This brief covers 17 crystals that contain tellurium. The volume per atom and minimum optical phonon frequency in the table come from my PBE calculations in CP2K.

| crystal | volume per atom (Å³) | min. optical phonon at Γ (cm⁻¹) |
|---|---|---|
| TeSe5 (C2) | 29.422 | 49 |
| FeTe2 (Pnnm) | 22.011 | 118 |
| SrZrTeO2 (P4/mmm) | 21.752 | −195 |
| PdTe2 (CdI2 type) | 26.007 | 77 |
| CrAgTe2 (R3m) | 27.076 | 52 |
| Y4As2Te3 (P-6m2) | 31.758 | −29 |
| CaTiTeO2 (P4/mmm) | 18.360 | −439 |
| Cd5HgTe6 (C2/m) | 30.645 | −81 |
| BaSrZr2Te6 (P-6m2) | 35.016 | −61 |
| SnPb4Te5 (I4/mmm) | 35.044 | −40 |
| Y2Te2O (P-6m2) | 27.983 | 25 |
| Cd3Hg2Te5 (R3m) | 36.816 | 16 |
| Sn2TeN (Pmm2) | 24.677 | −130 |
| ScTe (NiAs type) | 25.673 | 117 |
| WSnTe8 (P422) | 36.263 | 19 |
| PdTe2 (Pa-3) | 25.563 | 60 |
| ZrTe (WC type) | 24.629 | 194 |

Of all entries, Cd3Hg2Te5 shows the largest volume per atom, 36.816 Å³. At the other end is CaTiTeO2, with 18.360 Å³. There is no evident trend connecting the volume per atom with the minimum optical phonon frequency in these data. The crystals that contain oxygen, 3 in number, average 22.698 Å³ in volume per atom, while the rest average 29.329 Å³. I report imaginary phonon frequencies with a minus sign. A structure that has one is not stable in the form shown.